For 12 crystals of three elements the calculated formation energy and mean nearest-neighbour distance are given below. The calculations used r2SCAN and were run in VASP 6.6.1. Unlike the other columns, the mean atomic mass is taken from the formula rather than calculated.

```
crystal,formation energy (eV/atom),mean nearest-neighbour distance (Å),mean atomic mass (u)
SrRuO3 (cubic perovskite),-2.06,2.14,47.34
MgZn2O3 (I4/mmm),-2.05,2.12,33.84
RbNiCl3 (P6_3/mmc),-1.57,2.62,50.10
Ru3WO8 (P2/m),-1.47,1.93,51.25
Pb2As2O7 (Fd-3m),-1.12,2.02,61.48
MgPb3Se4 (Pm-3m),-0.78,3.03,120.22
Al5Cu2Ru3 (P2/m),-0.64,2.55,56.52
GeSnSe2 (R-3m),-0.27,2.88,87.32
W2Si3Ge (Aem2),-0.18,2.59,87.43
In2Ag3Au3 (P-6m2),-0.12,2.93,143.02
Rb3Ag3Bi2 (P-6m2),0.06,3.17,124.75
In3B5As8 (Pm),0.18,2.13,62.37
```

Broadly, a higher formation energy comes with a higher mean atomic mass in this table, although the pattern is not strict. Compare In3B5As8 and MgPb3Se4: formation energy 0.18 eV/atom and −0.78 eV/atom, mean atomic mass 62.37 u and 120.22 u. Here the crystal with the higher formation energy has the lower mean atomic mass, against the trend. The formation energy is highest for In3B5As8, with 0.18 eV/atom, and lowest for SrRuO3, with −2.06 eV/atom.